For 9 crystals of space group R3m that contain sulfur, the transverse speed of sound and maximum zone-centre phonon frequency without LO shift were calculated with Stillinger-Weber, using LAMMPS 22 Jul 2025. The results are given in the following table.

| crystal | transverse speed of sound (km/s) | max. phonon at Γ, no LO shift (cm⁻¹) |
|---|---|---|
| Zn3Hg2SeS4 | 2.23 | 450.4 |
| Zn5Te2S3 | 2.77 | 441.9 |
| Cd2TeS | 2.19 | 347.5 |
| Zn2TeS | 2.71 | 418.9 |
| Zn4CdTeS4 | 2.83 | 446.7 |
| Zn3Cd2SeS4 | 2.86 | 450.9 |
| Hg2TeS | 1.42 | 328.8 |
| ZnHg4S5 | 1.92 | 441.9 |
| Hg5TeSeS3 | 1.54 | 340.2 |

The highest transverse speed of sound in the table is that of Zn3Cd2SeS4, at 2.86 km/s, and the lowest is that of Hg2TeS, at 1.42 km/s. As a tendency, the crystals whose transverse speed of sound is higher also show a higher maximum zone-centre phonon frequency without LO shift. Zn5Te2S3 and Zn3Hg2SeS4 do not follow the tendency. The transverse speed of sound is 2.77 km/s for Zn5Te2S3 and 2.23 km/s for Zn3Hg2SeS4, so higher for Zn5Te2S3, while the maximum zone-centre phonon frequency without LO shift of Zn5Te2S3 (441.9 cm⁻¹) is lower than that of Zn3Hg2SeS4 (450.4 cm⁻¹). A nearly equal transverse speed of sound (2.23 km/s for Zn3Hg2SeS4, 2.19 km/s for Cd2TeS) does not bring an equal maximum zone-centre phonon frequency without LO shift here: the values are 450.4 cm⁻¹ and 347.5 cm⁻¹. Along Zn2TeS 2.71 km/s, Cd2TeS 2.19 km/s, Hg2TeS 1.42 km/s, where a single element moves down its group, the transverse speed of sound decreases from each member to the next. The mean transverse speed of sound is 1.78 km/s among the 4 crystals that contain mercury and 2.67 km/s among the remainder.